This table covers 9 crystals that contain silver. It gives their maximum zone-centre phonon frequency without LO shift, Debye temperature and formation energy, calculated with PET-OMAD-S. The program was UPET 0.3.1.

```
crystal             max. phonon at Γ, no LO shift (cm⁻¹)  elastic Debye temperature (K)  formation energy (eV/atom)
InAg3 (Cu3Au type)                                 157.2                            185                      -0.051
AgAuSn (I4/mmm)                                    148.4                            166                      -0.126
MgAg (CsCl type)                                   210.4                            268                      -0.243
Zr4CuAg (C2/m)                                     213.8                            266                      -0.115
Al5Ag3 (P4/mmm)                                    275.4                            263                      -0.016
Ca2AgGe (Amm2)                                     197.8                            234                      -0.453
AgMo3 (Cu3Au type)                                 236.9                            369                       0.424
Ag3AuSn4 (P2/m)                                    190.0                            165                      -0.051
MgAg2SnS4 (I-42m)                                  336.9                            236                      -0.541
```

As a rule, the Debye temperature is higher where the maximum zone-centre phonon frequency without LO shift is higher. The rule is not strict. Not every pair fits. For MgAg2SnS4 the maximum zone-centre phonon frequency without LO shift is 336.9 cm⁻¹ and the Debye temperature is 236 K. For MgAg they are 210.4 cm⁻¹ and 268 K. The Debye temperature of MgAg2SnS4 is lower, although its maximum zone-centre phonon frequency without LO shift is higher. Crystals that contain tin: 3 entries, mean Debye temperature 189 K. All others: mean Debye temperature 264 K.